This page collects calculated densities of states near the Fermi level for 11 crystals that contain titanium. The calculations used PBE as implemented in FLEUR. Structure relaxation was done earlier, with PBEsol. Unlike the other columns, the mean atomic mass needs no calculation and follows from the formula.

| crystal | structure | mean atomic mass (u) | DOS within 0.2 eV of the Fermi level (states/eV per atom) |
|---|---|---|---|
| Ti2TaAl5 | P4/mmm | 51.4 | 0.50 |
| TiNbC2 | P4/mmm | 41.2 | 0.32 |
| HfTiCrN3 | I4mm | 53.4 | 0.36 |
| TiSi2 | Cmcm | 34.7 | 0.26 |
| TiTa2VC4 | P2/m | 63.6 | 0.40 |
| HfTi3N4 | Cmmm | 47.3 | 0.42 |
| ZrTi2WN4 | P-3m1 | 53.4 | 0.54 |
| Ti2Ta2NbCo5 | P4/mmm | 84.5 | 1.10 |
| Ti2Ta2NbIr5 | P4/mmm | 151.2 | 0.78 |
| HfTi2N3 | Immm | 52.7 | 0.40 |
| Ti2SiGe | C2/m | 49.1 | 0.52 |

Crystals with a higher density of states near the Fermi level mostly have a higher mean atomic mass as well. Ti2SiGe and HfTiCrN3 break the pattern. Ti2SiGe has the higher density of states near the Fermi level, 0.52 states/eV per atom to 0.36 states/eV per atom, but its mean atomic mass is lower, 49.1 u to 53.4 u. Among the 3 crystals that contain niobium, the density of states near the Fermi level averages 0.73 states/eV per atom. The other crystals average 0.42 states/eV per atom. Ti2Ta2NbCo5 has the highest density of states near the Fermi level, at 1.10 states/eV per atom. TiSi2 has the lowest, at 0.26 states/eV per atom.